Calculations with HSE06@PBE in GPAW supplied the minimum direct gaps shown here for 14 crystals that contain aluminium. Before the calculations, each structure was relaxed with r2SCAN. Mean atomic mass is not a calculated result but follows from the chemical formula.

| crystal | structure | mean atomic mass (u) | minimum direct gap (eV) |
|---|---|---|---|
| LaYAl2O6 | P4/mmm | 37.78 | 5.343 |
| La2YAlO6 | P-6m2 | 48.97 | 5.296 |
| TaNbAl2O8 | Pnc2 | 37.98 | 5.022 |
| Al2GaN3 | C222 | 27.62 | 4.611 |
| GaAlN2 | Cm | 31.18 | 4.266 |
| GaAlN2 | P-4m2 | 31.18 | 4.196 |
| Zr2AlAgO6 | Pmm2 | 41.33 | 3.167 |
| SrAl2SnO6 | R32 | 35.63 | 2.257 |
| AlGaIn2P4 | Cm | 56.28 | 2.005 |
| InAlN2 | R3m | 42.45 | 1.905 |
| AlBP2 | P3m1 | 24.93 | 1.770 |
| AlIn3N4 | Pm | 53.43 | 1.343 |
| Al3AsPN | Imm2 | 33.47 | 1.213 |
| AlGa3InSbAs4 | Cm | 77.24 | 0.788 |

- Among all entries, LaYAl2O6 shows the largest minimum direct gap (5.343 eV) and AlGa3InSbAs4 the smallest (0.788 eV).
- Here, minimum direct gap and mean atomic mass show no consistent connection.
- Crystals that contain indium, 4 in all, reach a mean minimum direct gap of 1.510 eV. The remaining ones come to 3.714 eV.